Table of bulk modulus and elastic constant C11 for crystals of space group P3m1

This table gives the bulk modulus and elastic constant C11 of 14 crystals of space group P3m1. The values come from MACE-MPA-0 calculations run in MACE.

```
crystal,bulk modulus (GPa),C11 (GPa)
InAuS2,31.72,57.41
MgZnCd2Se2S2,48.81,72.00
FeCuSe2,54.89,61.81
SiGePbC,65.71,103.55
EuZn2SeC,76.21,119.92
Si5SnPbC5,92.28,257.78
TiAlRh,100.10,155.85
InCoNi2Sb,117.98,197.04
NiPdSi,141.19,243.83
GaAlN2,168.93,322.18
CoNi2Ru,208.30,376.76
ZrHf2WN4,247.07,429.78
HfTa4NbC2N4,312.05,546.72
Ta3W3C4,321.72,499.29
```

Ta3W3C4 has the highest bulk modulus, with 321.72 GPa. InAuS2 has the lowest, with 31.72 GPa. As a rule, a higher elastic constant C11 comes with a higher bulk modulus. The trend is clear but not strict. Si5SnPbC5 and InCoNi2Sb form an exception. The elastic constant C11 of Si5SnPbC5 is 257.78 GPa, against 197.04 GPa for InCoNi2Sb. The bulk modulus of Si5SnPbC5 is 92.28 GPa, which is lower than the 117.98 GPa of InCoNi2Sb. The 3 crystals that contain nitrogen have a mean bulk modulus of 242.68 GPa. The other crystals have a mean of 114.45 GPa.